We calculated the minimum direct gap and ionisation energy of 16 films that contain silicon with PBE, using CP2K, and collect the values below. Before these calculations, all structures were relaxed with a different method, PBEsol.

```
crystal         crystal structure                              film  minimum direct gap (eV)  ionisation energy (eV)
Si3GeC2(100)                 Imm2                             6.2 Å                    0.601                    5.27
ZnSiN2(100)                Pna2_1                             5.2 Å                    2.654                    5.65
SiC(10-10)               wurtzite                  10.7 Å, H-capped                    3.145                    4.96
Si3Ge2C(11-20)               P3m1                             3.6 Å                    0.725                    4.87
Si2Ge(11-20)                 P3m1                   5.8 Å, H-capped                    1.649                    4.82
Y2Si2O7(110)                 C2/m                            10.7 Å                    4.324                    6.31
Si4H(111)                       –  13 Å, H-capped, H at the surface                    1.739                    4.75
Si5C(100)                    Imm2                             3.5 Å                    1.410                    5.22
Si2Ge3Sn(010)                  Cm                   6.1 Å, H-capped                    1.450                    4.41
SiGe2Sn(11-20)                R3m                   6.2 Å, H-capped                    1.514                    4.77
SiGeSn(100)                  Ima2                   4.1 Å, H-capped                    1.852                    4.94
SnSiO4(100)                Pmn2_1                             8.9 Å                    0.373                    6.39
BaAlSiH(11-20)               P3m1                            10.8 Å                    0.837                    3.80
MgSiO3(100)                  Pnma                             4.9 Å                    3.325                    5.98
WSiC2(11-20)                 P3m1                             4.6 Å                    0.277                    4.86
NaSi2N3(110)               Cmc2_1                             9.5 Å                    3.361                    4.46
```

At the top of the minimum direct gap range stands Y2Si2O7(110) with 4.324 eV. At the bottom stands WSiC2(11-20) with 0.277 eV. We find no clear link between the ionisation energy and the minimum direct gap for this set of crystals. SiC(10-10) and Si3Ge2C(11-20) nearly match in ionisation energy (4.96 eV and 4.87 eV). In minimum direct gap they are clearly apart, with 3.145 eV for SiC(10-10) and 0.725 eV for Si3Ge2C(11-20).